Entropy at 298 K, density and linear thermal expansion coefficient at 300 K for a set of crystals that contain hydrogen

The table lists the entropy at 298 K, density and linear thermal expansion coefficient at 300 K of 7 crystals that contain hydrogen, calculated with PBEsol in Quantum ESPRESSO 7.5.

\begin{tabular}{lrrr}
\hline
crystal & entropy at 298 K (J/(K·mol of atoms)) & density (g/cm³) & linear thermal expansion at 300 K (×10⁻⁶/K) \\
\hline
Hf3TiH8 (I4/mmm) & 12.48 & 10.07 & 5.6 \\
HfTiH4 (P4/mmm) & 11.30 & 8.23 & 5.5 \\
Zr3TiH8 (I4/mmm) & 10.75 & 5.39 & 5.6 \\
LaH2 (fluorite) & 15.92 & 5.36 & 5.4 \\
Cs2HF (P4/mmm) & 41.81 & 4.29 & 43.2 \\
Mg2FeH6 (Fm-3m) & 10.00 & 2.88 & 18.0 \\
KHF2 (I4/mcm) & 25.64 & 2.44 & 47.6 \\
\hline
\end{tabular}

- At 10.07 g/cm³, the density of Hf3TiH8 is the highest. At 2.44 g/cm³, that of KHF2 is the lowest.
- As a tendency, the density is lower where the linear thermal expansion coefficient at 300 K is larger.
- Hf3TiH8 breaks this tendency: its linear thermal expansion coefficient at 300 K is larger than that of LaH2 (5.6 ×10⁻⁶/K against 5.4 ×10⁻⁶/K), yet its density is higher (10.07 g/cm³ against 5.36 g/cm³).